This table summarises the maximum gap near the Fermi level and change in volume per atom of 7 point defects in crystals that contain zinc. Each value comes from a revPBE+D3(BJ) calculation run in SIESTA.

| crystal | crystal structure | defect | max. gap near the Fermi level (eV) | change in volume (%) |
|---|---|---|---|---|
| MgZn3O4 | P-4m2 | F-doped, cell of 32 atoms | 1.336 | 1.65 |
| MgZn4O5 | I-4m2 | 25% Al | 0.699 | -0.34 |
| Mg7ZnO8 | P2/m | 6.25% Cl | 3.320 | 6.96 |
| ZnCdO2 | P3m1 | 25% Mg | 0.376 | 0.03 |
| ZnSb2O4 | P4_2/mbc | Cd-doped, cell of 28 atoms | 2.469 | 3.59 |
| ZnCdSe2 | P3m1 | S-doped, cell of 36 atoms | 1.072 | -0.88 |
| ZnCdTe2 | R3m | 25% Al | 0.908 | -0.20 |

The largest maximum gap near the Fermi level in the table belongs to Mg7ZnO8 with 6.25% Cl, at 3.320 eV, and the smallest to ZnCdO2 with 25% Mg, at 0.376 eV. Sorting the table by change in volume per atom shows the maximum gap near the Fermi level generally increasing as well, with some exceptions. For ZnCdO2 with 25% Mg and S-doped ZnCdSe2 the pattern is reversed: ZnCdO2 with 25% Mg has the larger change in volume per atom (0.03 % vs -0.88 %) but the smaller maximum gap near the Fermi level (0.376 eV vs 1.072 eV).